# Data set of silicon-doped crystals that contain arsenic with change in volume per atom, substitution energy and distance to the site's neighbours

Each row holds one of 10 silicon-doped crystals that contain arsenic, together with its change in volume per atom, substitution energy and distance to the site's neighbours. The values come from SevenNet-0 calculations run in SevenNet 0.13.0.

```
crystal      crystal structure                                                                defect  change in volume (%)  substitution energy (eV)  mean distance to neighbours (Å)
In3Sb2As                  Imm2  Si-doped, +2.25% biaxial strain in the (001) plane, cell of 30 atoms                 -1.27                       0.8                           2.6391
GaAl3As4                 P-3m1                                            Si-doped, cell of 32 atoms                 -0.36                       0.9                           2.5940
In2AsP                   P-4m2                                            Si-doped, cell of 32 atoms                  0.14                       1.0                           2.5879
In3SbAsN                  P3m1                                            Si-doped, cell of 24 atoms                 -0.33                       0.9                           2.5644
Ga3In3As4P2                 Pm                                            Si-doped, cell of 24 atoms                  1.07                       1.1                           2.5293
GaIn2As3                  P3m1                                            Si-doped, cell of 36 atoms                 -0.24                       0.7                           2.4847
AlGaIn2As4                 R3m                                            Si-doped, cell of 32 atoms                 -0.29                       0.7                           2.4809
GaAs                  wurtzite                                            Si-doped, cell of 36 atoms                 -0.41                       0.6                           2.4329
Zn2GeSnAs4                 I-4                                            Si-doped, cell of 40 atoms                 -1.63                       0.1                           2.4173
AlGaAsN                   P3m1                                            Si-doped, cell of 32 atoms                 -0.43                       0.0                           2.3211
```

Crystals with a higher substitution energy mostly have a larger distance to the site's neighbours as well, though the rule does not hold for every pair. Not every pair follows this. Si-doped Ga3In3As4P2 has a higher substitution energy than Si-doped In3Sb2As, 1.1 eV against 0.8 eV, yet its distance to the site's neighbours is smaller: 2.5293 Å against 2.6391 Å.